Calculated lattice parameter a, elastic constant C11 and minimum optical phonon frequency for crystals with the cubic perovskite structure

The table lists 11 crystals with the cubic perovskite structure with their lattice parameter a, elastic constant C11 and minimum optical phonon frequency. Every value comes from my SevenNet-l3i5 calculations in SevenNet.

```
crystal  a (Å)  C11 (GPa)  min. optical phonon at Γ (cm⁻¹)
LaAlSe3   4.93     143.91                            -86.0
PbTiO3    3.97     281.55                           -187.6
RbSnF3    4.74      86.25                           -116.7
CaFeH3    3.52     163.70                            132.2
SrRuS3    4.77      94.77                           -191.1
LaNbO3    4.09     359.21                            -61.7
SrRuSe3   5.04      63.71                           -126.4
TiGeO3    3.88     354.51                           -282.7
LaAuO3    4.16     368.93                           -193.5
KSnF3     4.71      84.61                           -112.5
KPbCl3    5.70      48.74                            -50.8
```

- As far as I can see, elastic constant C11 tends to drop as lattice parameter a rises in this set.
- One case that goes against this is LaAuO3 and CaFeH3: LaAuO3 has the larger lattice parameter a of the two (4.16 Å against 3.52 Å), yet its elastic constant C11 of 368.93 GPa is higher than the 163.70 GPa of CaFeH3.
- The same happens with LaAlSe3 and KSnF3. The lattice parameter a is 4.93 Å for LaAlSe3 and 4.71 Å for KSnF3, so the lattice parameter a of LaAlSe3 is larger, and still the elastic constant C11 of LaAlSe3 (143.91 GPa) is higher than that of KSnF3 (84.61 GPa).
- For the 4 crystals that contain oxygen I get a mean elastic constant C11 of 341.05 GPa, against 97.96 GPa for all the others.

If you see a negative frequency in the table, please read it as an imaginary one. I take that as a sign that the structure is not stable in this form.